For 16 crystals of two elements, the density and mean nearest-neighbour distance were calculated with r2SCAN, using GPAW, and are summarised in the table. Mean atomic masses were determined from the formulae and are not outputs of the calculations.

| crystal | structure | density (g/cm³) | mean nearest-neighbour distance (Å) | mean atomic mass (u) |
|---|---|---|---|---|
| Ge2Sn3 | P4/mbm | 6.98 | 3.005 | 100.3 |
| In2Se | Pn-3m | 3.37 | 2.913 | 102.9 |
| NbSb2 | C2/m | 8.16 | 2.859 | 112.1 |
| Ta5Nb | R-3m | 14.84 | 2.831 | 166.3 |
| TiTa | CsCl type | 10.90 | 2.829 | 114.4 |
| ZrNb2 | P-6m2 | 7.82 | 2.783 | 92.3 |
| SiSn3 | P-4m2 | 5.15 | 2.684 | 96.1 |
| GaMo2 | P6_3/mmc | 9.53 | 2.598 | 87.2 |
| TaGe | P6_3/mmc | 9.65 | 2.545 | 126.8 |
| MnNi | CsCl type | 7.52 | 2.536 | 56.8 |
| RuGe2 | Cmce | 8.46 | 2.526 | 82.1 |
| PtSi4 | Ccce | 6.64 | 2.447 | 61.5 |
| AsF3 | Fm-3m | 5.65 | 2.326 | 33.0 |
| TiBe12 | I4/mmm | 2.31 | 2.165 | 12.0 |
| HfO2 | rutile | 9.26 | 2.089 | 70.2 |
| GaH3 | Fd-3m | 2.43 | 1.749 | 18.2 |

A higher mean atomic mass mostly goes with a larger mean nearest-neighbour distance. The tendency does not hold for TaGe compared with Ge2Sn3. With mean atomic mass values of 126.8 u and 100.3 u, their mean nearest-neighbour distances are 2.545 Å and 3.005 Å, so the mean nearest-neighbour distance of TaGe is smaller. Another exception is given by Ta5Nb and In2Se. Although Ta5Nb has a higher mean atomic mass than In2Se, 166.3 u versus 102.9 u, a mean nearest-neighbour distance of 2.831 Å is computed for it, which is smaller than the 2.913 Å of In2Se. Values of the mean nearest-neighbour distance range from 1.749 Å for GaH3 to 3.005 Å for Ge2Sn3.